The following table gives 12 crystals that contain antimony together with their minimum direct gaps, as obtained from LDA calculations run in PySCF 2.15.1. Keep in mind that a different method, rev-vdW-DF2, was used to relax the crystal structures before these calculations were done. Do not mistake the mean atomic mass for a computed property, because it comes straight from the formula of each crystal.

| crystal | structure | mean atomic mass (u) | minimum direct gap (eV) |
|---|---|---|---|
| GeSb2S4 | R3m | 63.48 | 0.25 |
| Sn2SbS2Cl3 | Cmc2_1 | 66.21 | 0.90 |
| GaGe2SbS5 | P3m1 | 55.23 | 0.49 |
| Ge2Sb2Te5 | P-3m1 | 114.09 | 0.27 |
| GeBiSbSe4 | R3m | 102.75 | 0.43 |
| GeSb2Te3S | R3m | 104.43 | 0.33 |
| GeBiSb3Te7 | P3m1 | 128.34 | 0.16 |
| Ge2SbAsTe5 | P3m1 | 108.88 | 0.24 |
| ScGe2SbS5 | P3m1 | 52.48 | 0.80 |
| Sn2SbS2Br3 | Cmc2_1 | 82.88 | 0.75 |
| ScGe2SbTe5 | P3m1 | 105.55 | 0.40 |
| Sn2SbS2I3 | Cmc2_1 | 100.50 | 0.57 |

If you sort the table by mean atomic mass, you will find that a higher mean atomic mass generally means a smaller minimum direct gap. GeBiSbSe4 and GeSb2S4 are an example that does not fit. Although the mean atomic mass of GeBiSbSe4 is higher (102.75 u, versus 63.48 u for GeSb2S4), its minimum direct gap is larger (0.43 eV, versus 0.25 eV). At one end of the range is Sn2SbS2Cl3, whose minimum direct gap is largest in the table at 0.90 eV, and at the other end is GeBiSb3Te7, whose minimum direct gap is smallest, at 0.16 eV. It helps to split the table in two. Of the crystals, 9 contain germanium, and their mean minimum direct gap is 0.37 eV, whereas the other crystals have a mean of 0.74 eV.